**Calculated densities of states near the Fermi level for crystals of space group P3m1**

The table gives calculated densities of states near the Fermi level for 14 crystals of space group P3m1. The calculations were done in GPAW at the r2SCAN level. For the crystal structures we relied on a previous relaxation done with PBE. We did not need any calculation for the mean atomic mass, because it comes straight from the formula.

```
crystal	mean atomic mass (u)	DOS within 0.2 eV of the Fermi level (states/eV per atom)
Ge2SnPb3	148	0.17
AuSn2SbTe5	133	0.57
AuSn2SbSe5	106	0.42
Cd2TeO	92	0.23
ZnInNiSb	90	0.37
Ge5Sn3	90	0.04
Y2MgAg2Sn	89	0.81
Ge2Sn3C	86	0.28
AuSn2SbS5	80	0.48
Ga2AsN	57	0.11
Si6GePb	56	0.13
TiCu	56	0.98
Ge2C	52	0.21
Si2C	23	0.17
```

In this table we could not see any clear relation between the density of states near the Fermi level and the mean atomic mass. We split the table into the 5 crystals that contain germanium and the others. The mean density of states near the Fermi level is 0.17 states/eV per atom for the first group and 0.46 states/eV per atom for the second. The density of states near the Fermi level ranges from 0.04 states/eV per atom for Ge5Sn3 up to 0.98 states/eV per atom for TiCu. Along AuSn2SbS5 0.48 states/eV per atom, AuSn2SbSe5 0.42 states/eV per atom, AuSn2SbTe5 0.57 states/eV per atom, where one element moves down its group of the periodic table, the density of states near the Fermi level changes direction rather than rising or falling throughout.